Electron affinity and ionisation energy of films that contain nitrogen

The values in the following table are electron affinity and ionisation energy for 16 films that contain nitrogen, all computed with r2SCAN in the unnamed plane-wave code. All structures had first been relaxed using PBEsol.

| crystal | crystal structure | film | electron affinity (eV) | ionisation energy (eV) |
|---|---|---|---|---|
| Sn3N4(0001) | P6_3/m | 8.6 Å | 5.606 | 6.0 |
| Si2Ge2SnPbN8(100) | – | 14 Å, Pb at the surface | 5.359 | 5.4 |
| SiGeSnN4(100) | – | 14 Å, Sn at the surface | 4.905 | 5.0 |
| GaIn3N4(11-20) | R3m | 5.2 Å | 4.509 | 5.3 |
| In4As2PN(11-20) | R3m | 8.1 Å | 4.411 | 5.3 |
| AlB2PN2(100) | Imm2 | 5.1 Å | 4.399 | 5.4 |
| Ga2AsN(11-20) | R3m | 7.1 Å | 4.335 | 5.1 |
| HfSi2Ge2SnN8(100) | – | 14 Å, Hf at the surface | 4.330 | 4.3 |
| Ga4InN5(10-10) | – | 14 Å, In at the surface | 4.032 | 4.9 |
| AlGa3In2N6(10-10) | P31m | 9.9 Å | 3.982 | 5.6 |
| Ga4BN5(10-10) | – | 14 Å, B at the surface | 3.826 | 6.1 |
| In5As3N2(11-20) | R3m | 4.0 Å | 3.759 | 5.5 |
| AlGa4N5(10-10) | – | 14 Å, Al at the surface | 3.430 | 5.6 |
| Cs2NF(100) | Imm2 | 7.4 Å | 3.321 | 4.3 |
| TiSiN2O(010) | Cc | 8.7 Å | 3.173 | 5.3 |
| YScInN3(11-20) | P3m1 | 8.3 Å | 2.543 | 3.6 |

Electron affinity and ionisation energy do not appear to be connected in any clear way here. Taking the 4 crystals that contain tin separately, their mean electron affinity comes to 5.050 eV, while the others average 3.810 eV.

The electron affinity is largest for Sn3N4(0001), with 5.606 eV, and smallest for YScInN3(11-20), with 2.543 eV. AlB2PN2(100) and HfSi2Ge2SnN8(100) have nearly the same electron affinity (4.399 eV and 4.330 eV), but their ionisation energies differ clearly, 5.4 eV against 4.3 eV.